Computed lattice parameter a, maximum atomic spin moment and density of crystals with the Heusler structure that contain germanium

Below are 8 crystals with the Heusler structure that contain germanium. For each one, the table shows the lattice parameter a, maximum atomic spin moment and density that come out of our r2SCAN calculations in VASP 6.6.1.

| crystal | a (Å) | max. spin moment of an atom (μB) | density (g/cm³) |
|---|---|---|---|
| ZnCo2Ge | 5.67 | 0.553 | 9.31 |
| CdCo2Ge | 5.98 | 0.961 | 9.42 |
| TiCo2Ge | 5.81 | 1.176 | 8.09 |
| Zr2TiGe | 4.78 | 1.442 | 6.52 |
| Co2ReGe | 5.87 | 1.782 | 12.35 |
| CrCo2Ge | 5.69 | 2.306 | 8.75 |
| FeCo2Ge | 5.70 | 3.104 | 8.82 |
| MnCo2Ge | 5.69 | 3.255 | 8.86 |

The maximum atomic spin moment runs from 0.553 μB for ZnCo2Ge up to 3.255 μB for MnCo2Ge. Maximum atomic spin moment goes up and down with no clear relation to density in these crystals.